### Crystals that contain tin: band gaps

Values of band gaps for 9 crystals that contain tin are given below. They were computed with Quantum ESPRESSO 7.5 using AM05. Input structures: relaxed with PBE. Mean atomic mass is derived from the formula, not from the calculations.

```
crystal     structure  band gap (eV)  mean atomic mass (u)
Au5PdSn2         Pmm2          0.000                 166.1
ZrHfNi2Sn2        R3m          0.448                 104.1
In5PdSn2         Pmm2          0.000                 114.7
GaCuSn2O6          R3          0.000                  46.7
Sr2HfSnO6      P4/mmm          2.317                  56.8
WSiSnO6            R3          1.333                  47.4
Na2Sn2O5       P4/mmm          0.000                  40.4
SrCaSn2O6      P4/mmm          1.013                  46.1
Ge3Sn3N8          P-6          0.525                  49.0
```

Mean band gap: 0.933 eV for the 5 crystals that contain oxygen, 0.243 eV for the rest. Band gap and mean atomic mass show no clear relation in this table.